Table of minimum optical phonon frequency, maximum zone-centre phonon frequency without LO shift and bulk modulus for crystals that contain silicon

Below, 14 crystals that contain silicon are listed together with their minimum optical phonon frequency, maximum zone-centre phonon frequency without LO shift and bulk modulus. All values were obtained from calculations with PET-OMAD-S in UPET 0.3.1.

```
crystal       structure  min. optical phonon at Γ (cm⁻¹)  max. phonon at Γ, no LO shift (cm⁻¹)  bulk modulus (GPa)
Ta2Ru3MoSi3        Amm2                               93                                443.41                 246
TcSi              P2_13                              126                                443.75                 229
W5Si9Ge            Imm2                              122                                435.97                 212
W2MoSi4Ge2           Cm                              123                                414.41                 200
Pt2SiGe          Pmc2_1                               12                                380.87                 173
HfNb3Si4           Pmmm                              −63                                388.14                 156
TiNbSi4            F222                              178                                409.71                 149
Mg4ZrSi2SnN8         P1                              146                                857.33                 140
ZrHfSi4            F222                              128                                354.37                 125
YNbSi4             Amm2                              150                                444.62                 118
PdSiGe             P31m                               67                                333.21                 109
Si5GeSn2           Cmm2                               55                                451.00                  69
Si7Sn5             P3m1                               20                                443.69                  60
SiGe4Sn              C2                               28                                356.89                  53
```

The minimum optical phonon frequency and the bulk modulus vary largely independently of each other in the table.

In the table, negative phonon frequencies denote imaginary frequencies, which indicate that the structure is not stable in this form.